Here I have collected longitudinal speed of sound and Grüneisen parameter for 15 elemental crystals. All values were calculated with PBEsol, using VASP.

<table>
<tr><th>crystal</th><th>structure</th><th>longitudinal speed of sound (km/s)</th><th>Grüneisen parameter at 300 K</th></tr>
<tr><td>C</td><td>diamond</td><td>18.02</td><td>0.75</td></tr>
<tr><td>Tc</td><td>hcp</td><td>6.78</td><td>2.41</td></tr>
<tr><td>Al</td><td>I4/mmm</td><td>6.72</td><td>2.03</td></tr>
<tr><td>Rh</td><td>fcc</td><td>6.50</td><td>2.29</td></tr>
<tr><td>Ir</td><td>fcc</td><td>5.62</td><td>2.47</td></tr>
<tr><td>W</td><td>bcc</td><td>5.26</td><td>1.71</td></tr>
<tr><td>Cu</td><td>fcc</td><td>5.12</td><td>2.04</td></tr>
<tr><td>Ge</td><td>P6_3/mmc</td><td>4.90</td><td>0.71</td></tr>
<tr><td>Pd</td><td>fcc</td><td>4.77</td><td>2.22</td></tr>
<tr><td>Ge</td><td>P4_2/mnm</td><td>4.72</td><td>0.67</td></tr>
<tr><td>Ca</td><td>P6_3/mmc</td><td>4.24</td><td>1.03</td></tr>
<tr><td>Y</td><td>fcc</td><td>3.98</td><td>0.93</td></tr>
<tr><td>Ag</td><td>P6_3/mmc</td><td>3.90</td><td>2.45</td></tr>
<tr><td>Hf</td><td>fcc</td><td>3.56</td><td>1.26</td></tr>
<tr><td>In</td><td>I4/mmm</td><td>2.60</td><td>2.48</td></tr>
</table>

In this table I see no clear relation between Grüneisen parameter and longitudinal speed of sound. The Grüneisen parameter is largest for In, with 2.48, and smallest for Ge (P4_2/mnm), with 0.67.